### Computed minimum direct gaps across crystals of space group P3m1

Here we look at 11 crystals of space group P3m1. Their minimum direct gaps were calculated in VASP 6.6.1 with HSE06, and the table below shows the results. The structures entering these calculations come from an earlier relaxation with r2SCAN. The mean atomic mass is included for comparison. It follows from the formula rather than from any calculation.

```
crystal     mean atomic mass (u)  minimum direct gap (eV)
Al2BAsP2                    33.6                    1.414
HfTi2SiC4                   43.8                    1.606
Cd3Hg3SeS5                  98.2                    0.928
TiSi2GeO8                   25.4                    6.290
Al2BAs3                     48.3                    1.208
AlGa2SbP2                   58.4                    0.731
Cd3TeS2                     88.2                    0.781
Al3Ga3AsP5                  43.3                    2.320
HfSi2GeO8                   36.3                    5.900
ZrSi2GeO8                   29.0                    5.852
InBN2                       38.4                    0.590
```

Of all the crystals here, TiSi2GeO8 has the largest minimum direct gap (6.290 eV), while InBN2 has the smallest (0.590 eV). There is a general tendency in the table for the mean atomic mass to decrease as the minimum direct gap increases.

Contrary to this tendency, Cd3Hg3SeS5 has a larger minimum direct gap than InBN2 (0.928 eV against 0.590 eV), while its mean atomic mass is higher (98.2 u against 38.4 u). Compare also Al3Ga3AsP5 with Al2BAsP2. Although Al3Ga3AsP5 has the larger minimum direct gap, 2.320 eV as opposed to 1.414 eV, the mean atomic mass of Al3Ga3AsP5 is higher: 43.3 u against 33.6 u for Al2BAsP2. For the 3 crystals in the table that contain germanium, the minimum direct gap averages 6.014 eV. The other crystals have a mean minimum direct gap of 1.197 eV.